Crystals that contain fluorine: elastic constant C33, elastic constant C44, density and elastic constant C12

The table below lists elastic constant C33, elastic constant C44, density and elastic constant C12 for 8 crystals that contain fluorine. All values were calculated at the SevenNet-0 level with SevenNet 0.13.0.

| crystal | structure | C33 (GPa) | C44 (GPa) | density (g/cm³) | C12 (GPa) |
|---|---|---|---|---|---|
| LiMg5O3F5 | R3m | 137.6 | 33.9 | 2.8 | 55.6 |
| SrCaF4 | P4/mmm | 135.4 | 25.6 | 3.7 | 56.1 |
| LiZn5O3F5 | R3m | 141.9 | 23.1 | 4.7 | 79.5 |
| Sr2ClF3 | R3m | 52.8 | 16.0 | 3.6 | 32.5 |
| Sr2SbF | P4/mmm | 60.7 | 12.8 | 4.4 | 29.9 |
| GaCuF4 | R-3m | 129.1 | 9.2 | 5.1 | 117.3 |
| RePbF6 | R-3m | 74.9 | 5.0 | 7.2 | 78.7 |
| CuSbF4 | R-3m | 101.8 | 2.7 | 5.2 | 85.8 |

In this table the elastic constant C44 is highest for LiMg5O3F5 and lowest for CuSbF4, with values of 33.9 GPa and 2.7 GPa. A higher density mostly goes with a lower elastic constant C44 in this set. The tendency does not hold for SrCaF4 compared with Sr2ClF3. With a higher density (3.7 g/cm³, against 3.6 g/cm³ for Sr2ClF3), SrCaF4 has a higher elastic constant C44, 25.6 GPa against 16.0 GPa.